Unnamed-code calculations with r2SCAN provided the density of states near the Fermi level, mean nearest-neighbour distance, work function and surface energy of the 9 films with (001) faces in the table.

| crystal | crystal structure | film | DOS within 0.2 eV of the Fermi level (states/eV per atom) | mean nearest-neighbour distance (Å) | work function (eV) | surface energy (J/m²) |
|---|---|---|---|---|---|---|
| Ba2IrO4(001) | I4/mmm | 6.5 Å | 0.500 | 2.240 | 2.0 | 0.5 |
| Ti2N(001) | rutile | 9.1 Å | 0.826 | 2.009 | 3.1 | 2.9 |
| Zr2Cu(001) | I4/mmm | 22.1 Å | 1.085 | 2.837 | 3.8 | 2.3 |
| Nb2W(001) | I4/mmm | 19.4 Å | 0.983 | 2.766 | 3.9 | 2.6 |
| Ag(001) | fcc | 10.1 Å | 0.245 | 2.877 | 4.1 | 1.0 |
| Al(001) | fcc | 10.1 Å | 0.441 | 2.819 | 4.4 | 1.1 |
| CuAgSn(001) | I4/mmm | 19.2 Å | 0.298 | 2.710 | 4.4 | 0.5 |
| RhGe(001) | P2_13 | 9.7 Å | 0.508 | 2.473 | 4.6 | 1.3 |
| Pt(001) | fcc | 7.9 Å | 1.693 | 2.744 | 5.7 | 2.1 |

The largest and smallest values of the work function are those of Pt(001) (5.7 eV) and Ba2IrO4(001) (2.0 eV). The mean nearest-neighbour distance does not vary in any consistent way with the work function among these crystals.